### Crystals that contain lutetium, shear modulus and volume per atom from calculation

We report calculated shear modulus and volume per atom for 11 crystals that contain lutetium. Calculations used r2SCAN in VASP 6.6.1.

| crystal | structure | shear modulus (GPa) | volume per atom (Å³) |
|---|---|---|---|
| LuTlSe2 | R-3m | 26.5 | 28.09 |
| LuZrHf2 | Pmm2 | 56.8 | 23.81 |
| LuAg | CsCl type | 33.4 | 21.97 |
| LuNiBi | half-Heusler | 58.8 | 21.45 |
| LuNiSb | half-Heusler | 68.9 | 20.18 |
| LuS | rock salt | 49.4 | 19.40 |
| LuRu | CsCl type | 56.8 | 18.31 |
| LuNiP | half-Heusler | 54.7 | 16.54 |
| LuBi2ClO4 | P4/mmm | 44.3 | 16.48 |
| LaLuO3 | P3m1 | 34.4 | 14.41 |
| GdLuO3 | P3m1 | 46.5 | 13.50 |

Within this table, volume per atom does not follow shear modulus in any evident way. The highest shear modulus is found for LuNiSb, the lowest shear modulus for LuTlSe2. Mean shear modulus: 60.8 GPa for the 3 crystals that contain nickel, 43.5 GPa for the rest.